Computed density of states near the Fermi level and substitution energy for a set of point defects in crystals that contain copper

We start with 7 point defects in crystals that contain copper. Their density of states near the Fermi level and substitution energy were calculated with PBEsol in the unnamed plane-wave code, and the table shows the results.

```
crystal  crystal structure                            defect  DOS within 0.4 eV of the Fermi level (states/eV per atom)  substitution energy (eV)
Cu3AsS4              I-42m        Si-doped, cell of 32 atoms                                                      0.330                     -1.98
KCu4S3              P4/mmm         Y-doped, cell of 32 atoms                                                      0.321                     -1.12
Cu                     fcc        Ga-doped, cell of 27 atoms                                                      0.284                     -0.56
HfCu2P2              P-3m1        Ta-doped, cell of 30 atoms                                                      0.222                      1.91
Ba2CuO3               Immm         N-doped, cell of 30 atoms                                                      0.192                      4.15
CaCuO2              P4/mmm         N-doped, cell of 32 atoms                                                      0.321                      4.36
CuSn3O4                  –  P-doped, sheet, cell of 32 atoms                                                      0.355                      5.01
```

The substitution energy ranges from -1.98 eV for Si-doped Cu3AsS4 up to 5.01 eV for P-doped CuSn3O4. In this table the density of states near the Fermi level and the substitution energy show no clear relation to each other. It helps to split the table in two. Of the crystals, 3 contain oxygen, and their mean substitution energy is 4.51 eV, whereas the other crystals have a mean of -0.44 eV.